# Crystals of space group P6_3/mmc: effective electron mass and volume per atom

The table lists the effective electron mass and volume per atom of 6 crystals of space group P6_3/mmc, calculated with PBE in VASP.

| crystal | electron mass (mₑ) | volume per atom (Å³) |
|---|---|---|
| Li2CO3 | 0.9 | 9.821 |
| CO2 | 0.8 | 10.647 |
| GeO2 | 0.3 | 21.300 |
| AlN | 0.3 | 9.946 |
| NaLiS | 0.3 | 18.046 |
| SnO2 | 0.2 | 29.532 |

A larger volume per atom is mostly accompanied by a smaller effective electron mass. For CO2 and AlN the trend does not hold: CO2 has the larger volume per atom (10.647 Å³, 9.946 Å³ for AlN), and its effective electron mass of 0.8 mₑ is larger than the 0.3 mₑ of AlN.